Calculated densities of states near the Fermi level are given for 7 crystals of four elements. The calculations were done with HSE06 in the unnamed plane-wave code. For the structures, an earlier relaxation with r2SCAN was used. No calculation gives the mean atomic mass. It is read from the formula.

| crystal | structure | mean atomic mass (u) | DOS within 0.2 eV of the Fermi level (states/eV per atom) |
|---|---|---|---|
| SrMg2ZnIn | I4mm | 63.29 | 0.5 |
| NbV2WSi4 | Pmm2 | 61.37 | 0.4 |
| Ta2Nb2CN3 | P3m1 | 75.22 | 0.4 |
| HfNbRu2N4 | P3m1 | 66.20 | 0.3 |
| Nb2W2CN3 | P3m1 | 75.94 | 0.2 |
| Ti2CoNi2Si4 | P3m1 | 42.71 | 0.2 |
| CuGeAsSe | R3m | 72.52 | 0.0 |

At the top of the range in density of states near the Fermi level stands SrMg2ZnIn, with 0.5 states/eV per atom. At the bottom stands CuGeAsSe, with 0.0 states/eV per atom. Between mean atomic mass and density of states near the Fermi level, no clear connection appears in this table.